**Table of minimum direct gaps for crystals of two elements**

The values of minimum direct gaps in this table are calculated, not measured. They come from TPSS runs in Quantum ESPRESSO for 6 crystals of two elements. Before these calculations, each structure had been relaxed with PBE. The column of mean atomic mass comes from the formula, not from the calculations.

```
crystal  structure  mean atomic mass (u)  minimum direct gap (eV)
SiO2        P3_221                  20.0                     6.44
SiO2        P6_222                  20.0                     6.24
BaO      rock salt                  76.7                     2.20
Si3N4       P6_3/m                  20.0                     4.70
SiO2      fluorite                  20.0                     2.25
LiF      rock salt                  13.0                     9.16
```

A larger minimum direct gap usually goes with a lower mean atomic mass here. This is a tendency, not a strict rule.